Below are calculated values of mean nearest-neighbour distance, density and lattice thermal conductivity at 300 K for 6 crystals that contain phosphorus. The calculations used PBEsol in the unnamed plane-wave code.

```
crystal     structure  mean nearest-neighbour distance (Å)  density (g/cm³)  lattice thermal conductivity at 300 K (W/(m K))
GaIn3P4          Pmm2                                2.453            4.658                                             36.7
Ga7Sb2As4P        R3m                                2.456            5.266                                             16.8
CdPbP2          I-42d                                2.565            5.977                                             15.0
AgSi2P3          Imm2                                2.261            3.725                                             12.9
AlGa3P4          Amm2                                2.358            3.698                                             49.3
Ga4AsP3          P3m1                                2.369            4.478                                             43.5
```

Of all entries, CdPbP2 shows the highest density (5.977 g/cm³). The lowest density belongs to AlGa3P4 (3.698 g/cm³). Sorting by density roughly sorts by mean nearest-neighbour distance in the same direction. The match is not exact. AgSi2P3 has a higher density than AlGa3P4, at 3.725 g/cm³ against 3.698 g/cm³. Yet its mean nearest-neighbour distance is smaller, at 2.261 Å against 2.358 Å.